Here are the surface energy and mean nearest-neighbour distance I calculated for 12 films with (100) faces, using r2SCAN as implemented in the unnamed plane-wave code.

```
crystal           crystal structure    film  surface energy (J/m²)  mean nearest-neighbour distance (Å)
TaWN2(100)                     Imm2   7.3 Å                   2.53                                2.121
TaW(100)                       Cmmm   8.0 Å                   3.65                                2.673
ThGaSi(100)                   I-4m2   4.2 Å                   1.26                                2.625
MgPd2Pt5(100)                I4/mmm   7.8 Å                   1.98                                2.708
SiGeO4(100)                    C2/m  13.1 Å                   1.93                                1.784
ZrO2(100)                    P2_1/c  10.1 Å                   1.72                                2.043
SrHfO3(100)                    Pnma   8.7 Å                   1.46                                2.105
TeO2(100)                P2_12_12_1  10.7 Å                   0.61                                1.873
KAg2AsO4(100)                 I-42m  14.7 Å                   0.39                                1.974
Ba2Sr2P2O(100)               I4/mmm  12.1 Å                   0.85                                2.766
Zn4BeTe2Se3(100)               Imm2   4.0 Å                   0.29                                2.366
CsAgF3(100)                  I4/mcm  12.6 Å                   0.35                                2.266
```

TaW(100) comes out with the highest surface energy in the table (3.65 J/m²), and Zn4BeTe2Se3(100) with the lowest surface energy (0.29 J/m²). I looked for a link between the mean nearest-neighbour distance and the surface energy, but within this table there is none that stands out. Although the mean nearest-neighbour distance of TaW(100) (2.673 Å) is close to that of MgPd2Pt5(100) (2.708 Å), the two crystals are quite far apart in surface energy, with 3.65 J/m² against 1.98 J/m².